## Table of shear modulus and minimum optical phonon frequency for crystals that contain indium

For 12 crystals that contain indium, we worked out the shear modulus and minimum optical phonon frequency. The method was GFN1-xTB, and the program was tblite. The table shows the values.

| crystal | shear modulus (GPa) | min. optical phonon at Γ (cm⁻¹) |
|---|---|---|
| In8As5P3 (Amm2) | 18 | 14.81 |
| AlIn5As2P4 (P3m1) | 22 | 23.12 |
| Ga3In2As5 (Imm2) | 24 | 19.60 |
| GaIn3AsN3 (Amm2) | 25 | 39.58 |
| In7P6N (Imm2) | 26 | 38.37 |
| In8AsP7 (R3) | 27 | 35.31 |
| Al2In3P5 (R3m) | 28 | 34.69 |
| ScGa3In4N8 (Pm) | 30 | 39.03 |
| Ga5InAs3P3 (Pm) | 31 | 39.79 |
| Al3In2P5 (Imm2) | 32 | 56.95 |
| AlGa2In2P5 (I-4m2) | 33 | 49.64 |
| AlGa3InP5 (R3m) | 36 | 41.46 |

- The shear modulus is highest for AlGa3InP5, at 36 GPa. It is lowest for In8As5P3, at 18 GPa.
- There is a trend in the table. Crystals with a higher shear modulus tend to have a higher minimum optical phonon frequency.
- Al2In3P5 and GaIn3AsN3 go against this trend. The shear modulus of Al2In3P5 is higher (28 GPa against 25 GPa). But its minimum optical phonon frequency is lower (34.69 cm⁻¹ against 39.58 cm⁻¹).
- We split the table into two groups. The 6 crystals that contain arsenic have a mean shear modulus of 24 GPa. The others average 31 GPa.